The table covers 11 crystals of three elements. Its columns give the effective electron mass, effective hole mass and minimum direct gap, as calculated with PBEsol+D3 in SIESTA. Before the calculations, all structures were relaxed with PBE. The mean atomic mass comes from the formula alone, not from the calculations.

```
crystal             electron mass (mₑ)  hole mass (mₑ)  minimum direct gap (eV)  mean atomic mass (u)
Si3Ge2O10 (C2)                   0.916           2.198                    4.567                  26.0
MgSiN2 (Pna2_1)                  0.340           1.401                    4.413                  20.1
BaCO3 (Pnma)                     0.548           2.286                    4.274                  39.5
AlGa3O6 (Cm)                     0.254           3.323                    2.334                  33.2
Zn6SeS5 (P3m1)                   0.149           0.416                    1.623                  52.6
Zn5CdS6 (P3m1)                   0.160           0.561                    1.582                  52.6
AlGa3P4 (Amm2)                   0.266           0.223                    1.563                  45.0
Ca6GaN5 (P6_3/mcm)               0.370           2.236                    1.055                  31.7
MgCd4Se5 (R3m)                   0.075           0.219                    0.733                  86.9
Al3Ga2Sb5 (Cm)                   0.040           0.095                    0.581                  82.9
Zn5Te2S3 (R3m)                   0.114           0.229                    0.348                  67.8
```

The table shows a tendency. The larger the minimum direct gap, the lower the mean atomic mass, in most cases. Zn6SeS5 goes against this tendency when set beside Ca6GaN5. Its minimum direct gap is larger (1.623 eV against 1.055 eV). Its mean atomic mass is higher (52.6 u against 31.7 u).